Using VASP with PBEsol, density and volume per atom were calculated for 14 crystals of space group Pm-3n. The table gives the results. Mean atomic mass follows from the chemical formula alone and is given for comparison.

| crystal | mean atomic mass (u) | density (g/cm³) | volume per atom (Å³) |
|---|---|---|---|
| Sb | 121.76 | 7.6 | 26.6 |
| Cr | 52.00 | 7.7 | 11.3 |
| Y | 88.91 | 4.6 | 31.8 |
| Ta | 180.95 | 16.5 | 18.2 |
| Sn | 118.71 | 7.3 | 26.9 |
| Au | 196.97 | 18.6 | 17.6 |
| Ir | 192.22 | 21.8 | 14.7 |
| Mn | 54.94 | 8.8 | 10.4 |
| Be | 9.01 | 1.9 | 8.0 |
| Ti | 47.87 | 4.8 | 16.7 |
| Na | 22.99 | 1.0 | 36.4 |
| Fe | 55.84 | 8.5 | 10.9 |
| Bi | 208.98 | 11.3 | 30.8 |
| Sr | 87.62 | 2.8 | 52.5 |

Crystals with a higher density mostly have a higher mean atomic mass as well, though not in every case. Cr and Y go against this: Cr has the higher density (7.7 g/cm³ against 4.6 g/cm³), yet its mean atomic mass is lower, 52.00 u against 88.91 u. More room per atom (31.8 Å³ against 11.3 Å³) makes Y less dense than Cr, even though its atoms are heavier. That follows from density being mean atomic mass divided by volume per atom. A further exception: Mn has the higher density (8.8 g/cm³ against 7.3 g/cm³ for Sn), but its mean atomic mass (54.94 u) is lower than the 118.71 u of Sn. Why Sn is less dense than Mn despite heavier atoms: more room per atom. Each atom takes 26.9 Å³ in Sn and 10.4 Å³ in Mn. With density equal to mean atomic mass over volume per atom, this is the reason. The density ranges from 1.0 g/cm³ for Na to 21.8 g/cm³ for Ir.